**Results for point defects in crystals that contain titanium: maximum gap near the Fermi level and substitution energy**

For 7 point defects in crystals that contain titanium, the table gives the maximum gap near the Fermi level and substitution energy as calculated with PBEsol. The calculations were run in VASP 6.6.1.

\begin{tabular}{lrrrr}
\hline
crystal & crystal structure & defect & max. gap near the Fermi level (eV) & substitution energy (eV) \\
\hline
Ti2AlNi2Sb & R3m & Zr-doped, cell of 24 atoms & 0.47 & -0.204 \\
Cs2TiCl6 & Fm-3m & O-doped, cell of 36 atoms & 2.11 & 1.132 \\
TiSiC2 & P3m1 & As-doped, cell of 36 atoms & 0.92 & 1.022 \\
SrTiO3 & cubic perovskite & Ga-doped, cell of 35 atoms & 2.20 & 5.649 \\
ZrTiPb2O6 & P4mm & Bi-doped, cell of 30 atoms & 2.17 & 1.548 \\
Ba2TiSnO6 & Fm-3m & Bi-doped, cell of 40 atoms & 0.69 & 2.928 \\
TiNiO3 & R-3 & Cr-doped, cell of 40 atoms & 0.64 & -2.305 \\
\hline
\end{tabular}

The substitution energy mostly follows the maximum gap near the Fermi level, so that a larger maximum gap near the Fermi level tends to come with a higher substitution energy. One exception is O-doped Cs2TiCl6 compared with Bi-doped Ba2TiSnO6: its maximum gap near the Fermi level is larger, 2.11 eV against 0.69 eV, but its substitution energy of 1.132 eV is lower than the 2.928 eV of Bi-doped Ba2TiSnO6.

The energies listed are those of neutral defects, with atoms added or removed by exchange with the pure elements.